## Band gap and formation energy of crystals of space group P-43m

For 11 crystals of space group P-43m, we calculated the band gap and formation energy with LAK in VASP, and the results are gathered in the table below. We should keep in mind that the mean atomic mass comes from the formula alone, not from the calculations.

```
crystal      band gap (eV)  mean atomic mass (u)  formation energy (eV/atom)
TiInF4                0.00                 39.78                     -2.8728
Al3BN4                4.39                 18.47                     -1.2835
Al4AsP3               2.06                 34.47                     -0.7111
Al4As3P               2.10                 45.46                     -0.6237
Li8Al3GaRh4           0.00                 38.61                     -0.4917
Al4Sb3As              1.23                 68.52                     -0.3001
In4As3N               0.00                 87.26                     -0.2438
In4Sb3N               0.00                104.82                     -0.0630
SiSn3C4               2.21                 54.03                      0.5551
GeC7                  2.96                 19.59                      0.7712
SnC7                  1.83                 25.35                      1.4134
```

The formation energy does not follow the mean atomic mass in any clear way across this table. Averaged over the 3 crystals that contain carbon, the formation energy is 0.9132 eV/atom, compared with -0.8237 eV/atom for the remaining crystals.